Crystals of four elements compared by band gaps

Below are calculated values of band gaps for 10 crystals of four elements. The calculations used revPBE+D3 in GPAW. The crystal structures had been relaxed with PBE+D3(BJ) before these calculations. The column of mean atomic mass comes from the formula, not from the calculations.

| crystal | structure | band gap (eV) | mean atomic mass (u) |
|---|---|---|---|
| BiSbTe2Se | R3m | 0.27 | 133 |
| CdHg3I3Br5 | Pmm2 | 1.35 | 125 |
| In2Sb2Te5Se | Cm | 0.00 | 119 |
| Bi2Sb2Te3S3 | Cm | 0.42 | 114 |
| CuBiSbCl | P3m1 | 0.53 | 107 |
| CuBiAsCl | P3m1 | 0.67 | 96 |
| CuBiP2Se6 | P-31c | 0.53 | 81 |
| Ba2CdSnH8 | P4mm | 0.00 | 43 |
| AlGaCO | Pm | 0.00 | 31 |
| AlBPN | P-6m2 | 0.55 | 21 |

These data show no clear trend of mean atomic mass with band gap.

With revPBE+D3, calculated band gaps usually fall short of measured ones. These results do not settle whether each crystal can be made. Some are purely theoretical.